The table below lists the minimum direct gaps I have calculated so far for 7 crystals that contain sodium, using vdW-DF-C09 in SIESTA. I did not relax the structures in this step. They come from an earlier relaxation with PBE. The column of mean atomic mass is derived from the formula of each crystal rather than calculated.

| crystal | structure | minimum direct gap (eV) | mean atomic mass (u) |
|---|---|---|---|
| Ba2NaReO6 | Fm-3m | 1.939 | 57.99 |
| NaLuO2 | I4_1/amd | 3.870 | 57.49 |
| NaLaTi4Pb2O12 | P-42m | 1.784 | 47.99 |
| Ba2NaLaTi4O12 | P4/mmm | 1.774 | 41.00 |
| Na3TaNb2O9 | P-3m1 | 1.869 | 38.65 |
| NaNbO3 | R-3 | 3.998 | 32.78 |
| NaLiNb2O6 | R3 | 3.144 | 31.17 |

I see no clear relation between minimum direct gap and mean atomic mass in this table. NaNbO3 comes out with the largest minimum direct gap in the table, 3.998 eV, while the smallest minimum direct gap, 1.774 eV, belongs to Ba2NaLaTi4O12.